The table lists the mean nearest-neighbour distance and band gap of 11 sheets that contain lead, calculated with PBE in the unnamed code.

| crystal | mean nearest-neighbour distance (Å) | band gap (eV) |
|---|---|---|
| SnPb3Te2Se2 | 2.9002 | 0.889 |
| SnPb3TeSe2S | 2.8157 | 1.149 |
| SnPb3Se2S2 | 2.7389 | 1.427 |
| Pt2Pb2Se5S3 | 2.5425 | 0.592 |
| Pt2SnPbSe5S3 | 2.5233 | 0.564 |
| SnPb5O6 | 2.2921 | 2.219 |
| ZnPb2O3 | 2.1812 | 1.931 |
| PbF4 | 2.0654 | 2.586 |
| PbSeO3 | 1.8457 | 3.565 |
| Pb2SeSO6 | 1.7792 | 3.362 |
| PbSO3 | 1.7112 | 3.547 |

At 2.9002 Å, the mean nearest-neighbour distance of SnPb3Te2Se2 is the largest. At 1.7112 Å, that of PbSO3 is the smallest. As a tendency, the band gap is smaller where the mean nearest-neighbour distance is larger. The tendency does not hold for SnPb3TeSe2S against Pt2SnPbSe5S3. With a mean nearest-neighbour distance of 2.8157 Å against 2.5233 Å, SnPb3TeSe2S still has a band gap of 1.149 eV, which is larger than the 0.564 eV of Pt2SnPbSe5S3.